### Calculated electron affinity and minimum direct gap for films that contain oxygen

Listed here are 14 films that contain oxygen together with their electron affinity and minimum direct gap. The values were computed with WC in Quantum ESPRESSO 7.5. Before these calculations, the structures were relaxed with PBE, which is not the method used here.

```
crystal	crystal structure	film	electron affinity (eV)	minimum direct gap (eV)
AlPO4(001)	P2_1	13.5 Å	3.334	4.504
Y2Si2SO6(110)	–	11 Å, S at the surface	2.503	4.315
Y2Si2SeO6(110)	–	11 Å, Se at the surface	2.625	4.057
Lu2O3(0001)	–	12 Å, O at the surface	2.827	3.932
MgO(001)	rock salt	17.0 Å	1.596	3.659
NaLuO2(001)	I4_1/amd	10.1 Å	1.379	3.033
ZrTiO4(010)	P2_12_12	10.3 Å	3.800	2.929
GeO2(100)	rutile	4.5 Å	6.163	2.570
Lu2SO2(0001)	–	12 Å, S at the surface	4.979	2.394
TiO2(110)	I4_1/amd	6.7 Å	4.357	2.203
TiSiO4(100)	Cmmm	12.6 Å	6.271	1.327
Lu2SeO2(0001)	–	12 Å, Se at the surface	4.985	1.306
ZnCdO2(11-20)	P3m1	6.9 Å	4.993	0.881
NaInO2(10-10)	R-3m	5.7 Å	5.059	0.699
```

Of all entries, TiSiO4(100) has the largest electron affinity (6.271 eV) and NaLuO2(001) the smallest (1.379 eV). The data indicate that a smaller minimum direct gap is usually found alongside a larger electron affinity. AlPO4(001) and NaLuO2(001) do not follow the tendency. The electron affinity is 3.334 eV for AlPO4(001) and 1.379 eV for NaLuO2(001), so larger for AlPO4(001), while the minimum direct gap of AlPO4(001) (4.504 eV) is larger than that of NaLuO2(001) (3.033 eV). A nearly equal electron affinity (4.979 eV for Lu2SO2(0001), 5.059 eV for NaInO2(10-10)) does not bring an equal minimum direct gap here: the values are 2.394 eV and 0.699 eV.